For 17 crystals of space group P-6m2 the Fermi velocity and density of states near the Fermi level were computed with PBE, using GPAW 26.7.0, and the results are listed below. The atomic positions and cell shapes were taken from a prior PBEsol relaxation. The mean atomic mass in the table is not a calculated result. It follows directly from the formula.

| crystal | mean Fermi velocity (×10⁵ m/s) | mean atomic mass (u) | DOS within 0.2 eV of the Fermi level (states/eV per atom) |
|---|---|---|---|
| MgBC | 11.349 | 15.71 | 0.17 |
| TaNbP2 | 3.715 | 83.95 | 0.17 |
| TiWN2 | 2.392 | 64.93 | 0.22 |
| Zn2TeSe | 5.476 | 84.33 | 0.22 |
| Nb2AsP | 3.110 | 72.93 | 0.22 |
| Cu3Ge | 10.831 | 65.82 | 0.26 |
| TaInS2 | 5.181 | 89.97 | 0.31 |
| TiMoN2 | 2.070 | 42.96 | 0.35 |
| Al3Ir | 5.929 | 68.29 | 0.40 |
| TaPbSe2 | 5.256 | 136.52 | 0.41 |
| Co2BiP | 4.618 | 89.45 | 0.46 |
| Al3Rh | 5.291 | 45.96 | 0.49 |
| ZrMoN2 | 2.617 | 53.80 | 0.51 |
| Co2GeP | 5.186 | 55.37 | 0.57 |
| Co2AsP | 4.901 | 55.94 | 0.58 |
| Co2SbP | 4.505 | 67.65 | 0.66 |
| AlRh3 | 2.985 | 83.93 | 1.20 |

The Fermi velocity is highest for MgBC, with 11.349 ×10⁵ m/s, and lowest for TiMoN2, with 2.070 ×10⁵ m/s. I could not see any consistent connection between the Fermi velocities and the densities of states near the Fermi level in this set. Replacing one element by the next one down its group gives Co2AsP 4.901 ×10⁵ m/s, Co2SbP 4.505 ×10⁵ m/s, Co2BiP 4.618 ×10⁵ m/s, and the Fermi velocity shows no steady trend. Splitting the table helps here: the 3 crystals that contain nitrogen average 2.360 ×10⁵ m/s in Fermi velocity, the others 5.595 ×10⁵ m/s.